Below are the mean nearest-neighbour distance and surface energy of 9 films that contain tin. The values are results of LDA calculations carried out with GPAW 26.7.0.

| crystal | crystal structure | film | mean nearest-neighbour distance (Å) | surface energy (J/m²) |
|---|---|---|---|---|
| GeSnS2(010) | Cm | 3.9 Å | 2.4685 | 0.285 |
| RhSn(001) | P2_13 | 5.1 Å | 2.6045 | 1.251 |
| Ge2SnTe2Se(11-20) | P3m1 | 6.2 Å | 2.6310 | 0.527 |
| Li2AgSn(110) | Heusler | 4.5 Å | 2.7576 | 0.626 |
| SnSe(001) | rock salt | 17.8 Å | 2.7877 | 0.302 |
| SnPb2TeSe2(110) | I4/mmm | 6.1 Å | 2.7980 | 0.263 |
| LiMg2Sn(010) | Cm | 10.0 Å | 2.8976 | 0.664 |
| AuSn2(001) | I4/mmm | 12.9 Å | 2.9466 | 0.394 |
| CaSn(010) | Cmcm | 5.6 Å | 3.0582 | 0.510 |

Comparing the mean nearest-neighbour distance with the surface energy for these crystals gives no clear relation.